These 6 crystals that contain nitrogen are listed with their band gap, volume per atom and minimum optical phonon frequency, which we calculated with revPBE+D3(BJ) in SIESTA.

| crystal | structure | band gap (eV) | volume per atom (Å³) | min. optical phonon at Γ (cm⁻¹) |
|---|---|---|---|---|
| Sn3N4 | P6_3/m | 0.000 | 17.147 | −105.00 |
| MgSnN2 | R3m | 0.000 | 14.332 | 117.16 |
| GaInN2 | R3m | 0.249 | 13.781 | 96.10 |
| Ge3N4 | I-43d | 1.789 | 11.460 | 135.14 |
| ZnSiN2 | R3m | 0.836 | 10.424 | 158.12 |
| Si3N4 | I-43d | 4.086 | 9.521 | 269.86 |

Crystals with a higher minimum optical phonon frequency tend to have a smaller volume per atom, though not in every case. Compare MgSnN2 and GaInN2. The minimum optical phonon frequency of MgSnN2 is higher (117.16 cm⁻¹ against 96.10 cm⁻¹), but its volume per atom is larger (14.332 Å³ against 13.781 Å³). The minimum optical phonon frequency spans from Sn3N4, at −105.00 cm⁻¹, to Si3N4, at 269.86 cm⁻¹. When a phonon frequency in the table is negative, read it as imaginary. The structure with that frequency is not stable in this form.